# Summary of volume per atom and density for crystals of space group Imm2 that contain antimony

The volume per atom and density of 7 crystals of space group Imm2 that contain antimony were calculated with VASP at the PBEsol level and are collected in the table. The mean atomic mass column is derived from the formula and is not a result of the runs.

```
crystal      volume per atom (Å³)  density (g/cm³)  mean atomic mass (u)
Ga5SbAs4                    23.78            5.378                  77.0
Al2InSb2As                  28.78            4.685                  81.2
Al3GaInSb5                  30.19            4.809                  87.4
In5SbAs2P2                  28.26            5.334                  90.8
Ga6InSb7                    29.37            5.595                  99.0
AlGa4In2Sb7                 30.39            5.417                  99.1
GaSb3Te5Se                  28.73            6.659                 115.2
```

Of these crystals, GaSb3Te5Se has the highest density, at 6.659 g/cm³, whilst Al2InSb2As has the lowest density, at 4.685 g/cm³. Crystals with a higher mean atomic mass tend to have a higher density as well. Compare Al3GaInSb5 and Ga5SbAs4: 87.4 u against 77.0 u for the mean atomic mass, but 4.809 g/cm³ against 5.378 g/cm³ for the density, so the density of Al3GaInSb5 is lower despite its higher mean atomic mass. With a volume per atom of 30.19 Å³ against 23.78 Å³ for Ga5SbAs4, Al3GaInSb5 ends up less dense even though its atoms are heavier. The mean density is 4.970 g/cm³ for the 3 crystals that contain aluminium and 5.742 g/cm³ for the others.